**Data set on crystals with the fcc structure: lattice parameter a and Fermi velocity**

The table below lists the lattice parameter a and Fermi velocity of 14 crystals with the fcc structure, as calculated with optB88-vdW in VASP 6.6.1.

```
crystal,a (Å),mean Fermi velocity (×10⁵ m/s)
Al,4.05,14.540
Ag,4.13,14.067
Au,4.16,13.316
Cu,3.63,11.183
Mo,4.00,5.437
Nb,4.22,4.999
Zr,4.51,4.936
Hf,4.46,4.697
Pt,3.98,4.022
Co,3.51,3.621
Ti,4.08,3.501
Ca,5.44,3.334
Pd,3.94,2.793
Ni,3.51,2.733
```

When the lattice parameter a is compared with the Fermi velocity across the table, no systematic trend emerges.